Distance to the site's neighbours and maximum gap near the Fermi level of phosphorus-doped crystals that contain sulfur

The table holds calculated distance to the site's neighbours and maximum gap near the Fermi level for 11 phosphorus-doped crystals that contain sulfur. The method was PBE, and the program was VASP.

```
crystal     crystal structure                     defect  mean distance to neighbours (Å)  max. gap near the Fermi level (eV)
Au2S                    Pn-3m  P-doped, cell of 24 atoms                             2.29                               2.002
Mg4Te2SeS                  Pm  P-doped, cell of 32 atoms                             2.51                               1.585
Zn4SeS3                  Amm2  P-doped, cell of 32 atoms                             2.32                               1.454
Zn3Cd2SeS4                R3m  P-doped, cell of 30 atoms                             2.34                               1.025
HfAg4S4                 I-42m  P-doped, cell of 36 atoms                             2.48                               0.817
Zn3TeSeS                 P3m1  P-doped, cell of 24 atoms                             2.31                               0.685
Ca2ZrHfS6                  R3  P-doped, cell of 30 atoms                             2.84                               0.631
Cu3AuSO                   R3m  P-doped, cell of 24 atoms                             2.19                               0.621
NaS                  P6_3/mmc  P-doped, cell of 32 atoms                             2.15                               0.617
Cd4Se3S                 P-43m  P-doped, cell of 32 atoms                             2.53                               0.524
Cd5Te4S                   R3m  P-doped, cell of 30 atoms                             2.53                               0.342
```

The maximum gap near the Fermi level and the distance to the site's neighbours show no clear relation in this table.